### Calculated defect formation energy, density of states near the Fermi level and maximum shift of a host atom of point defects in crystals that contain scandium

The table below lists the defect formation energy, density of states near the Fermi level and maximum shift of a host atom of 8 point defects in crystals that contain scandium, as calculated with PBE in GPAW 26.7.0.

```
crystal     crystal structure                                                                 defect  defect formation energy (eV)  DOS within 0.4 eV of the Fermi level (states/eV per atom)  max. shift of a host atom (Å)
Sc2GaBi3                P-6m2                                      Ga interstitial, cell of 25 atoms                          0.32                                                        0.6                          0.413
ScRh3B                  Pm-3m                                           Sc vacancy, cell of 39 atoms                          5.62                                                        0.7                          0.033
LiScSn           half-Heusler                                    Sc-on-Sn antisite, cell of 24 atoms                          4.04                                                        0.6                          0.103
Sc2PBr3                P4/mmm                       P-on-Br antisite (2-fold site), cell of 24 atoms                          2.90                                                        0.3                          0.189
Sc3Ga8Au3                Immm                            Au vacancy (10-fold site), cell of 27 atoms                          0.33                                                        0.4                          0.450
ScNbB2                 Pmc2_1                                           Sc vacancy, cell of 31 atoms                          4.46                                                        0.5                          0.095
NaLiSc2Te4             P4/mmm                   Te vacancy (next to 2 Li and 4 Sc), cell of 31 atoms                          2.52                                                        0.2                          0.251
ScTaB4                   Pmmm  Sc vacancy, −1.5% biaxial strain in the (001) plane, cell of 23 atoms                          4.48                                                        0.2                          0.034
```

No crystal in the table exceeds the Au vacancy in Sc3Ga8Au3 in maximum shift of a host atom, which reaches 0.450 Å there, and none falls below the Sc vacancy in ScRh3B, at 0.033 Å. Crystals with a higher defect formation energy mostly have a smaller maximum shift of a host atom. Not every pair fits, however. For the Au vacancy in Sc3Ga8Au3 and the Ga interstitial in Sc2GaBi3 the defect formation energy is 0.33 eV and 0.32 eV, and the maximum shift of a host atom is 0.450 Å and 0.413 Å, so the higher defect formation energy here goes with the larger maximum shift of a host atom. The 3 crystals that contain boron have a mean maximum shift of a host atom of 0.054 Å, the others one of 0.281 Å. The defect energies are for neutral defects, with atoms exchanged with the pure elements.